## Young's modulus, density and volume per atom of crystals that contain nickel, calculated

Scope: 6 crystals that contain nickel. Quantities: Young's modulus, density and volume per atom. All were calculated with HSEsol in the unnamed code.

| crystal | Young's modulus (GPa) | density (g/cm³) | volume per atom (Å³) |
|---|---|---|---|
| SrNiF6 (R-3m) | 70.13 | 4.570 | 11.82 |
| NiPd2Sn (P4/mmm) | 196.19 | 11.219 | 14.44 |
| Ta6AlNi (Pm-3) | 223.32 | 14.791 | 16.44 |
| InNiSn (half-Heusler) | 126.70 | 8.590 | 18.83 |
| SrNiCl6 (R-3m) | 20.33 | 3.080 | 24.20 |
| SrNiBr6 (R-3m) | 16.57 | 4.396 | 29.55 |

Sorting by density roughly sorts by Young's modulus too. A higher density mostly means a higher Young's modulus. SrNiBr6 and SrNiCl6 go against this. SrNiBr6 has the higher density (4.396 g/cm³ against 3.080 g/cm³), yet its Young's modulus is lower: 16.57 GPa against 20.33 GPa.

The Young's modulus ranges from 16.57 GPa for SrNiBr6 to 223.32 GPa for Ta6AlNi. The 3 crystals that contain strontium have a mean Young's modulus of 35.68 GPa. The others average 182.07 GPa.